### Density, elastic constant C11, elastic constant C12 and Young's modulus of crystals of space group P4/mmm that contain indium: calculated values

We consider 8 crystals of space group P4/mmm that contain indium. For each of them, density, elastic constant C11, elastic constant C12 and Young's modulus were calculated with SevenNet-0, using SevenNet.

```
crystal    density (g/cm³)  C11 (GPa)  C12 (GPa)  Young's modulus (GPa)
NaInSe                 3.6         21      12.23                     16
NaInS                  3.3         31      17.14                     23
La6MgInC2              5.7         91      38.71                     52
ScInN2                 6.3        314      94.55                    236
Zr3AlIn2               6.9        104      85.80                     56
Sc2GaInN4              5.9        333     131.49                    273
LiInO                  5.5        127      33.14                     75
NaInO                  4.9         60      26.88                     65
```

There is a general trend between the elastic constant C12 and the density. It is not strict, but a higher elastic constant C12 mostly means a higher density. An example against the trend is Sc2GaInN4 compared with Zr3AlIn2. With 131.49 GPa against 85.80 GPa, Sc2GaInN4 has the higher elastic constant C12. Its density, however, is lower: 5.9 g/cm³ against 6.9 g/cm³. Consider only the 3 crystals that contain sodium. Their mean density comes to 3.9 g/cm³. The remaining crystals give a mean of 6.1 g/cm³.